# Crystals of space group Fmmm that contain carbon: lattice parameter c, lattice parameter b and net spin moment per atom

Below are lattice parameter c, lattice parameter b and net spin moment per atom of 6 crystals of space group Fmmm that contain carbon. All values were calculated with PBE+U using VASP.

| crystal | c (Å) | b (Å) | net moment per atom (μB) |
|---|---|---|---|
| Gd3Ru8B2C4 | 16.987 | 9.738 | 1.25 |
| Eu3Rh8C6 | 16.704 | 10.225 | 1.24 |
| Gd3Ru8C6 | 16.701 | 9.747 | 1.25 |
| LaGd2Ru8C6 | 16.701 | 9.806 | 0.84 |
| Eu2Au5C4 | 11.750 | 10.673 | 1.28 |
| Gd2Rh5C4 | 10.704 | 10.356 | 1.37 |

Where the lattice parameter c is larger, the lattice parameter b is usually smaller. Eu3Rh8C6 and Gd3Ru8C6 go against this: Eu3Rh8C6 has the larger lattice parameter c (16.704 Å against 16.701 Å), yet its lattice parameter b is larger, 10.225 Å against 9.747 Å. The 3 crystals that contain ruthenium have a mean lattice parameter c of 16.796 Å, the others one of 13.053 Å.